## Films with (110) faces: work function and density of states near the Fermi level

The following table gives work function and density of states near the Fermi level for each of 15 films with (110) faces, as calculated at the WC level in SIESTA 5.4.2. Before these calculations, all structures were relaxed with r2SCAN.

```
crystal        crystal structure    film  work function (eV)  DOS within 0.2 eV of the Fermi level (states/eV per atom)
ZrTiNbN3(110)               I4mm   8.8 Å               2.691                                                       0.41
YHg(110)               CsCl type  15.6 Å               2.781                                                       1.15
V3GeN(110)                  Cmcm  11.5 Å               3.418                                                       0.82
SrCu2Sb2(110)             P4/nmm   9.0 Å               3.878                                                       0.43
In2Ge(110)          antifluorite  11.9 Å               3.975                                                       0.56
Nb2Cr2CN(110)               P4mm   8.6 Å               4.002                                                       0.62
PdSn4(110)                  Ccce  11.2 Å               4.042                                                       0.40
NbMo(110)              CsCl type   9.0 Å               4.122                                                       0.87
TiTaRu2(110)              P4/mmm   6.5 Å               4.383                                                       0.77
AlGaNi2(110)             Heusler   4.1 Å               4.713                                                       0.74
NbWGe4(110)                 C2/m  12.4 Å               4.746                                                       0.48
VRh8(110)                 I4/mmm  11.3 Å               4.755                                                       1.35
PtSi(110)                   Pnma   6.1 Å               4.846                                                       0.38
NbVO4(110)                I4_1md   7.0 Å               4.926                                                       0.46
PdAsSe(110)                P2_13  12.9 Å               5.110                                                       0.41
```

At the upper end of the work function column stands PdAsSe(110) with 5.110 eV. At the lower end stands ZrTiNbN3(110) with 2.691 eV. No clear connection between the density of states near the Fermi level and the work function can be seen in these data. The mean work function is 4.356 eV for the crystals outside the group of 3 that contain nitrogen, and 3.370 eV within that group.